# Calculated density and lattice parameter a for crystals with the half-Heusler structure that contain antimony

We calculated the density and lattice parameter a of 6 crystals with the half-Heusler structure that contain antimony with optB88-vdW, using SIESTA. The results are collected in the table.

```
crystal  density (g/cm³)  a (Å)
NaSrSb               3.5   7.60
NbRuSb               8.7   6.22
TiIrSb              10.1   6.19
TiRhSb               7.7   6.17
TiNiSb               7.1   5.97
TiCoSb               7.3   5.91
```

At the top of the range for density was TiIrSb with 10.1 g/cm³. At the bottom was NaSrSb with 3.5 g/cm³. The lattice parameter a did not follow the density in any clear way here.